**Outward shift of the neighbours, defect formation energy and maximum shift of a host atom for a set of point defects in crystals that contain oxygen**

For 11 point defects in crystals that contain oxygen, the outward shift of the neighbours, defect formation energy and maximum shift of a host atom were calculated with SevenNet-l3i5, using SevenNet, and are collected in the table below.

```json
[
  {"crystal": "ZnRh2O4", "crystal structure": "spinel", "defect": "Rh vacancy, cell of 55 atoms", "mean outward shift of neighbours (Å)": 0.17, "defect formation energy (eV)": 0.88, "max. shift of a host atom (Å)": 0.2},
  {"crystal": "TaNbO5", "crystal structure": "Pm", "defect": "Nb-on-Ta antisite, cell of 28 atoms", "mean outward shift of neighbours (Å)": 0.01, "defect formation energy (eV)": 1.17, "max. shift of a host atom (Å)": 0.0},
  {"crystal": "Rb2Sn2O3", "crystal structure": "R-3m", "defect": "Rb vacancy (site 2 of 2), cell of 27 atoms", "mean outward shift of neighbours (Å)": 0.19, "defect formation energy (eV)": 1.70, "max. shift of a host atom (Å)": 0.2},
  {"crystal": "KPd2O3", "crystal structure": "R-3m", "defect": "Pd vacancy (6-fold site), cell of 23 atoms", "mean outward shift of neighbours (Å)": 0.17, "defect formation energy (eV)": 2.76, "max. shift of a host atom (Å)": 0.5},
  {"crystal": "Na2AlGaO4", "crystal structure": "C2/m", "defect": "Ga-on-Al antisite, cell of 32 atoms", "mean outward shift of neighbours (Å)": 0.07, "defect formation energy (eV)": 2.85, "max. shift of a host atom (Å)": 0.1},
  {"crystal": "SrZrTeO6", "crystal structure": "P312", "defect": "O vacancy, cell of 26 atoms", "mean outward shift of neighbours (Å)": 0.14, "defect formation energy (eV)": 2.94, "max. shift of a host atom (Å)": 0.4},
  {"crystal": "AlInCdO4", "crystal structure": "R3m", "defect": "In-on-Al antisite, cell of 28 atoms", "mean outward shift of neighbours (Å)": 0.19, "defect formation energy (eV)": 3.66, "max. shift of a host atom (Å)": 0.3},
  {"crystal": "Ba2TiPbO6", "crystal structure": "Fm-3m", "defect": "Pb-on-Ba antisite, cell of 30 atoms", "mean outward shift of neighbours (Å)": 0.00, "defect formation energy (eV)": 4.17, "max. shift of a host atom (Å)": 0.2},
  {"crystal": "BaSrNb2O6", "crystal structure": "P4/mmm", "defect": "O vacancy (site 3 of 3), cell of 29 atoms", "mean outward shift of neighbours (Å)": -0.01, "defect formation energy (eV)": 6.01, "max. shift of a host atom (Å)": 0.1},
  {"crystal": "MgZnO2", "crystal structure": "C2", "defect": "Mg vacancy (site 2 of 3), cell of 35 atoms", "mean outward shift of neighbours (Å)": 0.26, "defect formation energy (eV)": 7.81, "max. shift of a host atom (Å)": 0.4},
  {"crystal": "CeO2", "crystal structure": "fluorite", "defect": "Ce vacancy, cell of 23 atoms", "mean outward shift of neighbours (Å)": 0.13, "defect formation energy (eV)": 16.63, "max. shift of a host atom (Å)": 0.1}
]
```

With 16.63 eV, the defect formation energy of the Ce vacancy in CeO2 is the highest in the table. The defect formation energy of the Rh vacancy in ZnRh2O4, 0.88 eV, is the lowest. Sorting the crystals by outward shift of the neighbours leaves the defect formation energy without any clear order, so the two appear unrelated in this set. We consider neutral defects only, and the energies assume that atoms are exchanged with the pure elements.